The table covers 10 crystals that contain gallium. Its columns give the density and elastic constant C12, computed with optB86b-vdW in VASP 6.6.1.

```
crystal,structure,density (g/cm³),C12 (GPa)
Ru3GaC,Pm-3m,9.955,135
Ga2Pt,antifluorite,10.475,108
ScGa3,Cu3Au type,6.200,48
LiGa,Fd-3m,4.249,35
GaN,zinc blende,6.020,140
Ga2Au,antifluorite,9.629,70
GaAgTe2,P-4m2,5.838,29
GaSb,zinc blende,5.435,35
GaAs,zinc blende,5.172,46
GaAgSe2,P-4m2,5.570,30
```

Crystals with a higher density tend to have a higher elastic constant C12 as well. The rule is not strict. GaAgTe2 is an exception. Its density is higher than that of GaAs (5.838 g/cm³ against 5.172 g/cm³). Yet its elastic constant C12 is lower: 29 GPa against 46 GPa.

The same happens with Ga2Pt and GaN. Of the two, Ga2Pt has the higher density: 10.475 g/cm³ as against 6.020 g/cm³. But the elastic constant C12 of Ga2Pt is lower than that of GaN, at 108 GPa as against 140 GPa. GaN has the highest elastic constant C12 in the table, at 140 GPa. GaAgTe2 has the lowest elastic constant C12, at 29 GPa.